Calculations with vdW-DF-cx in VASP 6.6.1 supply the mean nearest-neighbour distance, band gap and density of the 16 crystals that contain indium shown below. The mean atomic mass is not a result of the calculations. It follows directly from the chemical formula.

```json
[
  {"crystal": "In2Ir (I4/mcm)", "mean nearest-neighbour distance (Å)": 2.786, "band gap (eV)": 0.00, "mean atomic mass (u)": 140.6, "density (g/cm³)": 11.813},
  {"crystal": "In2Rh (I4/mcm)", "mean nearest-neighbour distance (Å)": 2.761, "band gap (eV)": 0.00, "mean atomic mass (u)": 110.8, "density (g/cm³)": 9.376},
  {"crystal": "In2Ru (P4/mmm)", "mean nearest-neighbour distance (Å)": 2.730, "band gap (eV)": 0.00, "mean atomic mass (u)": 110.2, "density (g/cm³)": 8.779},
  {"crystal": "InNi2Sn (Heusler)", "mean nearest-neighbour distance (Å)": 2.708, "band gap (eV)": 0.00, "mean atomic mass (u)": 87.7, "density (g/cm³)": 9.535},
  {"crystal": "Al3InSb4 (Amm2)", "mean nearest-neighbour distance (Å)": 2.692, "band gap (eV)": 0.80, "mean atomic mass (u)": 85.4, "density (g/cm³)": 4.602},
  {"crystal": "In5Sb2As3 (C2)", "mean nearest-neighbour distance (Å)": 2.686, "band gap (eV)": 0.00, "mean atomic mass (u)": 104.2, "density (g/cm³)": 5.585},
  {"crystal": "InP (zinc blende)", "mean nearest-neighbour distance (Å)": 2.553, "band gap (eV)": 0.53, "mean atomic mass (u)": 72.9, "density (g/cm³)": 4.724},
  {"crystal": "Al3InAs4 (Amm2)", "mean nearest-neighbour distance (Å)": 2.483, "band gap (eV)": 1.10, "mean atomic mass (u)": 61.9, "density (g/cm³)": 4.226},
  {"crystal": "Hf2InC (P6_3/mmc)", "mean nearest-neighbour distance (Å)": 2.471, "band gap (eV)": 0.00, "mean atomic mass (u)": 121.0, "density (g/cm³)": 11.614},
  {"crystal": "GaInS2 (P6_3mc)", "mean nearest-neighbour distance (Å)": 2.438, "band gap (eV)": 1.06, "mean atomic mass (u)": 62.2, "density (g/cm³)": 4.353},
  {"crystal": "InAuN2 (R-3m)", "mean nearest-neighbour distance (Å)": 2.322, "band gap (eV)": 0.00, "mean atomic mass (u)": 85.0, "density (g/cm³)": 11.225},
  {"crystal": "TaInPb2O6 (P4/mmm)", "mean nearest-neighbour distance (Å)": 2.157, "band gap (eV)": 1.47, "mean atomic mass (u)": 80.6, "density (g/cm³)": 9.684},
  {"crystal": "InAlN2 (R-3m)", "mean nearest-neighbour distance (Å)": 2.144, "band gap (eV)": 1.92, "mean atomic mass (u)": 42.5, "density (g/cm³)": 6.717},
  {"crystal": "TaInGe2O6 (P4/mmm)", "mean nearest-neighbour distance (Å)": 2.119, "band gap (eV)": 0.72, "mean atomic mass (u)": 53.7, "density (g/cm³)": 6.740},
  {"crystal": "GaInN2 (P3m1)", "mean nearest-neighbour distance (Å)": 1.997, "band gap (eV)": 0.28, "mean atomic mass (u)": 53.1, "density (g/cm³)": 6.543},
  {"crystal": "InCuO2 (R-3m)", "mean nearest-neighbour distance (Å)": 1.924, "band gap (eV)": 0.37, "mean atomic mass (u)": 52.6, "density (g/cm³)": 6.339}
]
```

Taken as a whole, the table shows a higher mean atomic mass for crystals whose mean nearest-neighbour distance is larger. An exception is found in InNi2Sn and Hf2InC. The mean nearest-neighbour distance of InNi2Sn is larger (2.708 Å against 2.471 Å), but its mean atomic mass, at 87.7 u, is lower than that of Hf2InC, at 121.0 u.

The values of mean nearest-neighbour distance lie between 1.924 Å, found for InCuO2, and 2.786 Å, found for In2Ir. With respect to mean nearest-neighbour distance, Al3InAs4 and Hf2InC are almost alike, at 2.483 Å and 2.471 Å. With respect to mean atomic mass, they are not: 61.9 u against 121.0 u.